### Computed density of states near the Fermi level and work function for films that contain germanium

The density of states near the Fermi level and work function in this table came from optB86b-vdW calculations run in VASP 6.6.1, one for each of the 15 films that contain germanium. Before any of this, the crystal structures had been relaxed with PBEsol.

```
crystal         crystal structure    film  DOS within 0.2 eV of the Fermi level (states/eV per atom)  work function (eV)
CoNiSiGe(010)              Pmn2_1  10.5 Å                                                       0.67               4.813
WSiGe(100)                   I4mm  11.4 Å                                                       0.53               5.048
NiPtGe2(100)               Pmn2_1   3.6 Å                                                       0.42               5.061
HfPtGe2(100)               Pmn2_1   7.6 Å                                                       0.56               4.537
TiSiGe(110)                  Fdd2  10.6 Å                                                       0.51               4.420
W3Si5Ge(010)                 Fmm2  13.7 Å                                                       0.47               4.553
Ni2SiGe(010)               Pmc2_1  11.3 Å                                                       0.52               4.553
TiWSi2Ge2(110)               F222   8.2 Å                                                       0.60               4.403
ZrGeSb(101)                P4/nmm  13.8 Å                                                       0.36               4.662
Ta3Si2Ge4(001)                 C2  13.4 Å                                                       0.63               4.474
PtGe2(010)                   Pnnm  12.4 Å                                                       0.44               4.731
W3Si4Ge2(100)                Fmm2   4.6 Å                                                       0.65               4.857
PtIrSiGe(010)              Pmc2_1  18.2 Å                                                       0.19               5.035
MnAlGe(100)                P4/nmm   3.8 Å                                                       0.82               4.619
NiGe(110)                    Pnma   4.3 Å                                                       0.71               4.920
```

Here density of states near the Fermi level did not follow work function in either direction in any clear way. The work function alone did not settle the density of states near the Fermi level. WSiGe(100) at 5.048 eV and PtIrSiGe(010) at 5.035 eV were close in work function, yet their densities of states near the Fermi level were 0.53 states/eV per atom and 0.19 states/eV per atom.